Listed below are 10 point defects in crystals that contain sulfur with their density of states near the Fermi level and outward shift of the neighbours, all calculated with rev-vdW-DF2 using VASP.

```
crystal     crystal structure                                                      defect  DOS within 0.4 eV of the Fermi level (states/eV per atom)  mean outward shift of neighbours (Å)
PtSnSe3S                 P3m1                                Sn vacancy, cell of 23 atoms                                                       0.55                                -0.070
Pt4TeSe3S4                 Cm            S-on-Se antisite (site 3 of 3), cell of 24 atoms                                                       0.21                                -0.037
TiMo3Se4S4               Pmm2                  Mo vacancy (site 1 of 3), cell of 23 atoms                                                       0.19                                 0.070
TiMo3S8                 P-6m2                  Mo vacancy (site 1 of 2), cell of 35 atoms                                                       0.37                                 0.062
Ti2SeSO                 P-6m2                  Ti vacancy (3-fold site), cell of 29 atoms                                                       0.48                                 0.417
ReMoSn2S8                Pmm2  Sn-on-S antisite (next to 1 Mo and 2 Sn), cell of 24 atoms                                                       0.34                                 0.104
TiMoS4                  P-6m2           Mo-on-S antisite (next to 3 Mo), cell of 24 atoms                                                       0.52                                -0.160
TaPtSnS6                 P3m1                                Sn vacancy, cell of 35 atoms                                                       0.22                                -0.055
Hf2Te2SeS                P3m1                                 S vacancy, cell of 23 atoms                                                       0.37                                 0.051
NbMo3Se4S4                 Pm                   S vacancy (site 1 of 4), cell of 23 atoms                                                       0.20                                -0.072
```

No clear trend links the outward shift of the neighbours to the density of states near the Fermi level here. The Ti vacancy in Ti2SeSO has the largest outward shift of the neighbours in the set, 0.417 Å, while the Mo-on-S antisite in TiMoS4 has the smallest outward shift of the neighbours, -0.160 Å.